### Table of volume per atom, formation energy and density for crystals that contain chlorine

For 8 crystals that contain chlorine, I calculated the volume per atom, formation energy and density with r2SCAN in the unnamed code, and the results are in the table below. The mean atomic mass in the table is not a calculated result. It follows directly from the formula.

```json
[
  {"crystal": "ZrAsN2Cl (I-4m2)", "volume per atom (Å³)": 16.55, "mean atomic mass (u)": 45.9, "formation energy (eV/atom)": -0.37, "density (g/cm³)": 4.607},
  {"crystal": "Ba4I2BrClF4 (I4mm)", "volume per atom (Å³)": 27.62, "mean atomic mass (u)": 82.9, "formation energy (eV/atom)": -3.41, "density (g/cm³)": 4.982},
  {"crystal": "Cs3RbPt2Cl12 (P-4m2)", "volume per atom (Å³)": 29.95, "mean atomic mass (u)": 72.2, "formation energy (eV/atom)": -1.52, "density (g/cm³)": 4.003},
  {"crystal": "CsSn2Cl5 (I4/mcm)", "volume per atom (Å³)": 31.73, "mean atomic mass (u)": 68.4, "formation energy (eV/atom)": -1.48, "density (g/cm³)": 3.582},
  {"crystal": "Cs2GePbCl6 (Fm-3m)", "volume per atom (Å³)": 32.74, "mean atomic mass (u)": 75.8, "formation energy (eV/atom)": -1.64, "density (g/cm³)": 3.847},
  {"crystal": "Cd2SbCl (R3m)", "volume per atom (Å³)": 33.28, "mean atomic mass (u)": 95.5, "formation energy (eV/atom)": -0.42, "density (g/cm³)": 4.766},
  {"crystal": "Cs3Sr2PbCl9 (P-3m1)", "volume per atom (Å³)": 36.58, "mean atomic mass (u)": 73.3, "formation energy (eV/atom)": -2.34, "density (g/cm³)": 3.330},
  {"crystal": "Cs2Ba2Br3Cl3 (Pmm2)", "volume per atom (Å³)": 45.90, "mean atomic mass (u)": 88.7, "formation energy (eV/atom)": -2.48, "density (g/cm³)": 3.208}
]
```

On the whole, the density falls as the volume per atom rises in this table. Against this, Cd2SbCl has a larger volume per atom than Cs3RbPt2Cl12 (33.28 Å³ against 29.95 Å³), while its density is higher: 4.766 g/cm³ against 4.003 g/cm³. The higher density of Cd2SbCl comes entirely from mass. Its atoms average 95.5 u, while those of Cs3RbPt2Cl12 average 72.2 u, and this difference outweighs the larger volume per atom of Cd2SbCl.